Below are 7 films that contain hafnium. Their surface energy and mean nearest-neighbour distance come from calculations with SevenNet-0 in SevenNet.

```
crystal        crystal structure    film  surface energy (J/m²)  mean nearest-neighbour distance (Å)
ZrHfSi2(010)              Pmc2_1  10.6 Å                  2.111                                 2.58
Zr3Hf(11-20)               P-6m2   6.4 Å                  1.507                                 2.94
Hf2TiN3(110)              I4/mmm   4.5 Å                  1.341                                 2.03
HfO2(001)                 P2_1/c   7.8 Å                  1.291                                 2.00
KLaHf2O6(100)              I-42m  11.4 Å                  1.017                                 2.13
HfPtBi(110)                 I4mm   9.7 Å                  0.735                                 2.80
HfWTe8(100)                 P422   6.6 Å                 -0.015                                 2.85
```

There is no clear trend between surface energy and mean nearest-neighbour distance in this set of crystals. Of all the crystals, ZrHfSi2(010) has the highest surface energy (2.111 J/m²). HfWTe8(100) has the lowest surface energy (-0.015 J/m²).